### Numerical results for crystals of three elements: density and mean nearest-neighbour distance

The following table holds the density and mean nearest-neighbour distance of 16 crystals of three elements. The values come from calculations in GPAW with PBEsol. Unlike the other columns, the mean atomic mass comes directly from the formula.

```
crystal             density (g/cm³)  mean nearest-neighbour distance (Å)  mean atomic mass (u)
BiAsO4 (I-4)                    4.1                                 1.80                  58.0
MgW2O6 (P-31m)                  8.1                                 1.99                  54.2
Cr2AlB2 (Cmmm)                  5.5                                 2.01                  30.5
NaTaN2 (R-3m)                   8.2                                 2.20                  58.0
TaNb3N4 (C2)                   10.1                                 2.20                  64.5
Zr2TaC2 (P6_3/mmc)              8.9                                 2.23                  77.5
ZrHfC2 (P4/nmm)                 9.8                                 2.31                  73.4
In2SbN (R3m)                    6.5                                 2.34                  91.4
Al2SeS (Pmn2_1)                 2.8                                 2.37                  41.2
Zn3Se2S (Immm)                  6.1                                 2.55                  64.4
AlIn4As5 (Imm2)                 5.3                                 2.56                  86.1
TaNbCr4 (F-43m)                 9.9                                 2.57                  80.3
Al3Cu2Ir (P4/mmm)               8.4                                 2.57                  66.7
BaCu2As2 (I4/mmm)               6.9                                 2.64                  82.9
Ba3Al2Si2 (Immm)                4.1                                 2.94                  74.6
KZnBi (P4/nmm)                  5.8                                 3.06                 104.5
```

No consistent trend connects the density with the mean atomic mass here. Splitting the table gives 4 crystals that contain tantalum, with a mean density of 9.3 g/cm³. The other crystals average 6.1 g/cm³.